We calculated the maximum zone-centre phonon frequency without LO shift and volume per atom of 14 crystals of space group I-4m2 with PET-OMat-S, using UPET, and collect the results in the table below. The mean atomic mass is determined by the composition and is therefore not an outcome of the calculations.

```
crystal     max. phonon at Γ, no LO shift (cm⁻¹)  volume per atom (Å³)  mean atomic mass (u)
Si5Sn                                     470.34                 22.62                    43
Mg2VBiN4                                  519.56                 11.55                    46
Ga2GeS4                                   345.50                 19.71                    49
HfVO4                                     655.14                 12.81                    49
ErNbO4                                    661.84                 14.91                    54
MgCd4S5                                   345.34                 25.51                    63
AlCuAg2                                   215.22                 15.54                    77
NbAlAgRu                                  278.04                 16.10                    82
GeSb2Te2S2                                229.52                 27.06                    91
Sc2GeTe4                                  216.65                 29.48                    96
V2GeTe4                                   209.61                 26.28                    98
Y2GeTe4                                   164.43                 32.80                   109
Sr2MnReSb4                                212.74                 26.88                   113
Sr2MnReBi4                                181.36                 28.73                   157
```

- For the majority of entries, a crystal whose mean atomic mass is higher than that of another has a lower maximum zone-centre phonon frequency without LO shift.
- This trend is not without exceptions. ErNbO4 has a higher mean atomic mass than Si5Sn (54 u against 43 u), yet its maximum zone-centre phonon frequency without LO shift is higher (661.84 cm⁻¹ against 470.34 cm⁻¹).
- The maximum zone-centre phonon frequency without LO shift ranges from 164.43 cm⁻¹ for Y2GeTe4 to 661.84 cm⁻¹ for ErNbO4.